This table gives calculated values of the net spin moment per atom, density and mean nearest-neighbour distance for 16 crystals that contain oxygen. The calculations used PBEsol and were carried out in Quantum ESPRESSO. Whether each of these crystals can be made is not settled by calculations of this type, and some have so far been described only on paper.

```
crystal             net moment per atom (μB)  density (g/cm³)  mean nearest-neighbour distance (Å)
CrWO4 (P-42_1m)                         0.00            8.184                                1.916
CrAgO2 (C2/m)                           0.00            6.908                                2.005
KLaTaFeO6 (F-43m)                       0.48            6.872                                2.136
Sr3Ru2O7 (I4/mmm)                       0.29            6.210                                2.106
ZnCr2O4 (I4_1/amd)                      0.00            5.476                                1.960
MnAs2O6 (P-31m)                         0.56            5.254                                1.899
CaFe2GeO6 (Fm-3m)                       0.65            5.191                                2.011
CrO2 (Pbcn)                             0.67            5.074                                1.878
MnSeO3 (Pnma)                           1.00            5.032                                1.820
CaNi2O4 (I4_1/a)                        0.29            4.949                                1.890
MgMn4O8 (R-3m)                          0.77            4.604                                1.922
Li7Mn4RhO12 (C2)                        0.58            4.537                                1.955
LiVFeO4 (Cmcm)                          0.57            4.013                                1.790
FePO4 (Cmcm)                            0.81            3.848                                1.605
Li2MnO2 (P-3m1)                         1.00            3.681                                1.996
Na2MnO2 (P-3m1)                         0.83            3.103                                2.185
```

Taken as a group, the 4 crystals that contain chromium reach a mean net spin moment per atom of 0.17 μB. The mean for the rest of the table is 0.65 μB. A larger net spin moment per atom is, for the most part, accompanied by a lower density. MnSeO3 and LiVFeO4 do not follow the tendency. The net spin moment per atom is 1.00 μB for MnSeO3 and 0.57 μB for LiVFeO4, so larger for MnSeO3, while the density of MnSeO3 (5.032 g/cm³) is higher than that of LiVFeO4 (4.013 g/cm³).